The volume per atom and density of 10 crystals of space group Imma were calculated with r2SCAN, using VASP, and are collected in the table. Unlike the other quantities, the mean atomic mass is obtained from the formula rather than from the calculations.

| crystal | volume per atom (Å³) | mean atomic mass (u) | density (g/cm³) |
|---|---|---|---|
| ZrWMo | 18.428 | 123.67 | 11.14 |
| Sn | 27.582 | 118.71 | 7.15 |
| GaInAs2 | 21.045 | 83.60 | 6.60 |
| HfTiSe4 | 24.265 | 90.37 | 6.18 |
| TiMoSe4 | 21.429 | 76.62 | 5.94 |
| SnSO | 18.583 | 55.59 | 4.97 |
| CoCu2S4 | 15.695 | 44.89 | 4.75 |
| Ca3GeO | 21.002 | 41.77 | 3.30 |
| Li2BrCl | 18.424 | 32.31 | 2.91 |
| AlGaH6 | 11.761 | 12.84 | 1.81 |

- Among the entries, the largest volume per atom belongs to Sn, at 27.582 Å³, and the smallest to AlGaH6, at 11.761 Å³.
- Crystals with a larger volume per atom tend to have a higher mean atomic mass.
- Comparing TiMoSe4 with ZrWMo gives a counterexample. The volume per atom of TiMoSe4 (21.429 Å³) exceeds that of ZrWMo (18.428 Å³), while the mean atomic mass of TiMoSe4 (76.62 u) is lower than that of ZrWMo (123.67 u).
- Although the volume per atom of ZrWMo (18.428 Å³) is close to that of Li2BrCl (18.424 Å³), the mean atomic mass is 123.67 u for ZrWMo and 32.31 u for Li2BrCl.